Calculated maximum atomic spin moment and substitution energy for point defects in crystals that contain gallium

Calculations with PBEsol in VASP were carried out for 9 point defects in crystals that contain gallium, and the resulting maximum atomic spin moment and substitution energy are collected in the table.

| crystal | crystal structure | defect | max. spin moment of an atom (μB) | substitution energy (eV) |
|---|---|---|---|---|
| GaNi6Si | P4/mmm | Pt-doped, cell of 32 atoms | 0.14 | -0.194 |
| SrLaGaO4 | I4mm | Zn-doped, cell of 35 atoms | 0.14 | 2.924 |
| Ga2TeS2 | I4_1md | Sn-doped, cell of 30 atoms | 0.21 | 1.492 |
| GaAlN2 | R3m | Cd-doped, cell of 28 atoms | 0.23 | 5.604 |
| MgScGaO4 | R3m | Ag-doped, cell of 28 atoms | 0.39 | 6.521 |
| GaCuSe2 | I-42d | Mo-doped, cell of 32 atoms | 0.78 | 2.525 |
| AlGa2InO6 | Cm | Co-doped, cell of 30 atoms | 2.82 | 3.372 |
| AlGaIn2N4 | P2_1 | Fe-doped, cell of 32 atoms | 3.71 | 2.113 |
| MnGa2S4 | I-4 | Pb-doped, cell of 35 atoms | 4.16 | 1.695 |

The values of substitution energy show no clear dependence on maximum atomic spin moment here.